We calculated the formation energy, mean nearest-neighbour distance and density of states near the Fermi level of 11 crystals of two elements. The method was r2SCAN, and the program was the unnamed code. The column for mean atomic mass needs no calculation. The formula of each crystal determines it.

```json
[
  {"crystal": "Zr3O2", "structure": "R-3c", "formation energy (eV/atom)": -2.30, "mean atomic mass (u)": 61, "mean nearest-neighbour distance (Å)": 2.2567, "DOS within 0.2 eV of the Fermi level (states/eV per atom)": 0.2},
  {"crystal": "TiB2", "structure": "P6/mmm", "formation energy (eV/atom)": -1.12, "mean atomic mass (u)": 23, "mean nearest-neighbour distance (Å)": 1.9562, "DOS within 0.2 eV of the Fermi level (states/eV per atom)": 0.1},
  {"crystal": "Ba3P", "structure": "P6_3/mcm", "formation energy (eV/atom)": -0.72, "mean atomic mass (u)": 111, "mean nearest-neighbour distance (Å)": 3.1416, "DOS within 0.2 eV of the Fermi level (states/eV per atom)": 0.9},
  {"crystal": "BaSi2", "structure": "CdI2 type", "formation energy (eV/atom)": -0.42, "mean atomic mass (u)": 64, "mean nearest-neighbour distance (Å)": 2.7327, "DOS within 0.2 eV of the Fermi level (states/eV per atom)": 0.3},
  {"crystal": "AlNi", "structure": "R-3m", "formation energy (eV/atom)": -0.40, "mean atomic mass (u)": 43, "mean nearest-neighbour distance (Å)": 2.4861, "DOS within 0.2 eV of the Fermi level (states/eV per atom)": 0.4},
  {"crystal": "LaZn5", "structure": "P6/mmm", "formation energy (eV/atom)": -0.34, "mean atomic mass (u)": 78, "mean nearest-neighbour distance (Å)": 2.7069, "DOS within 0.2 eV of the Fermi level (states/eV per atom)": 0.4},
  {"crystal": "AlAu2", "structure": "P6_3/mmc", "formation energy (eV/atom)": -0.24, "mean atomic mass (u)": 140, "mean nearest-neighbour distance (Å)": 2.6760, "DOS within 0.2 eV of the Fermi level (states/eV per atom)": 0.2},
  {"crystal": "NbW2", "structure": "I4/mmm", "formation energy (eV/atom)": -0.06, "mean atomic mass (u)": 154, "mean nearest-neighbour distance (Å)": 2.7579, "DOS within 0.2 eV of the Fermi level (states/eV per atom)": 0.4},
  {"crystal": "Ag3Au2", "structure": "R-3m", "formation energy (eV/atom)": -0.05, "mean atomic mass (u)": 144, "mean nearest-neighbour distance (Å)": 2.8879, "DOS within 0.2 eV of the Fermi level (states/eV per atom)": 0.3},
  {"crystal": "Ta2V", "structure": "I4/mmm", "formation energy (eV/atom)": 0.03, "mean atomic mass (u)": 138, "mean nearest-neighbour distance (Å)": 2.7327, "DOS within 0.2 eV of the Fermi level (states/eV per atom)": 1.5},
  {"crystal": "InGe", "structure": "I-4m2", "formation energy (eV/atom)": 0.23, "mean atomic mass (u)": 94, "mean nearest-neighbour distance (Å)": 2.8343, "DOS within 0.2 eV of the Fermi level (states/eV per atom)": 0.5}
]
```

- Of all crystals listed, Ba3P has the largest mean nearest-neighbour distance (3.1416 Å). TiB2 has the smallest mean nearest-neighbour distance (1.9562 Å).
- In this table, mean atomic mass and mean nearest-neighbour distance mostly rise together. A few crystals may depart from this.
- AlAu2 and InGe run against this trend. AlAu2 has the higher mean atomic mass (140 u against 94 u). Yet its mean nearest-neighbour distance is smaller, at 2.6760 Å against 2.8343 Å.